### Calculated values of basal-plane Drude plasma energy and volume per atom, crystals of space group P4/mmm

The following 9 crystals of space group P4/mmm were calculated with r2SCAN in the unnamed code. The table gives their basal-plane Drude plasma energy and volume per atom.

| crystal | basal-plane Drude plasma energy (eV) | volume per atom (Å³) |
|---|---|---|
| Hf2AlCu | 4.551 | 17.5 |
| TiAlRu2 | 5.397 | 13.9 |
| ZrHfCN | 6.216 | 12.3 |
| NbAlRh2 | 6.253 | 14.4 |
| TaW2Mo | 6.757 | 16.3 |
| AlRu3W2 | 7.095 | 14.3 |
| TiW3 | 7.148 | 15.8 |
| NbMo2 | 7.737 | 16.3 |
| CuIr2W | 7.896 | 14.0 |

The volume per atom and the basal-plane Drude plasma energy show no clear relation in this table. Across the table, Hf2AlCu is at the top end of the volume per atom range with 17.5 Å³, and ZrHfCN is at the bottom end with 12.3 Å³. The volume per atom is almost equal for TiAlRu2 and CuIr2W, at 13.9 Å³ and 14.0 Å³. Their basal-plane Drude plasma energy differs clearly, with 5.397 eV against 7.896 eV.